### Crystals that contain chromium and their calculated net spin moments per atom

Listed here are 6 crystals that contain chromium together with their net spin moments per atom, which were computed with vdW-DF using SIESTA 5.4.2. Before these calculations, all structures were relaxed with PBEsol. The column of mean atomic masses is taken from the formulas and does not come from the calculations.

| crystal | structure | net moment per atom (μB) | mean atomic mass (u) |
|---|---|---|---|
| CsCrCl3 | C2/m | 0.8 | 58.25 |
| CrFe2 | P-3m1 | 1.2 | 54.56 |
| LiCr4AsO8 | I-4m2 | 0.0 | 29.85 |
| Cs2CrFeCl6 | C2/m | 0.7 | 58.64 |
| TiCrCo2Sb2 | R3m | 0.3 | 76.87 |
| Nb5CrGa2 | P-4m2 | 0.2 | 82.00 |

The net spin moment per atom is largest for CrFe2, at 1.2 μB, and smallest for LiCr4AsO8, at 0.0 μB. Across these entries, the mean atomic mass does not follow the net spin moment per atom in any recognizable way.